# A table of crystals of space group P-6m2 that contain oxygen with their density and mean nearest-neighbour distance

We calculated the density and mean nearest-neighbour distance for 19 crystals of space group P-6m2 that contain oxygen with PET-MAD-S 1.6 in UPET 0.3.1. The results are given in the table. The mean atomic mass in the table was not a result of the calculations but followed directly from the formula.

```
crystal,density (g/cm³),mean atomic mass (u),mean nearest-neighbour distance (Å)
GaInBi2O6,8.1,69.8,2.09
Lu2ScGaO6,7.5,56.1,2.03
Nb4P2O,6.8,64.2,2.27
Cr2CO,6.6,33.0,2.02
Cu3SeO2,6.1,50.3,1.93
Li2TaAgO4,5.9,45.8,2.00
BaSrO2,5.7,64.2,2.64
Al2InCuO4,5.7,37.0,1.93
LuSc2AlO6,5.4,38.8,2.01
LaCuSO,5.2,62.6,2.30
Li2AgSbO4,4.9,38.4,2.05
MgGa2SiO6,4.7,28.8,1.82
MgZnO2,4.5,30.4,2.00
Li2VAgO4,4.0,29.6,1.92
KCdCO3F,3.9,32.9,1.76
Rb6CuAuO2,3.9,80.5,2.89
Na2SeO,3.1,35.2,2.36
KSrCO3F,3.1,29.4,1.83
KCaCO3F,2.6,22.6,1.77
```

At one end of the range stood Rb6CuAuO2, with a mean nearest-neighbour distance of 2.89 Å, the largest mean nearest-neighbour distance in the table. At the other end stood KCdCO3F, with 1.76 Å. On the whole, the mean atomic mass was higher where the mean nearest-neighbour distance was larger.

One exception was Na2SeO. Its mean nearest-neighbour distance of 2.36 Å was larger than the 2.03 Å of Lu2ScGaO6, but its mean atomic mass of 35.2 u was lower than the 56.1 u of Lu2ScGaO6. A useful comparison was that of GaInBi2O6 with Li2AgSbO4. Their mean nearest-neighbour distances of 2.09 Å and 2.05 Å were almost equal, while their mean atomic masses of 69.8 u and 38.4 u were not.

It should be kept in mind that calculations like these do not show whether all of these crystals can be made. Some exist only on paper.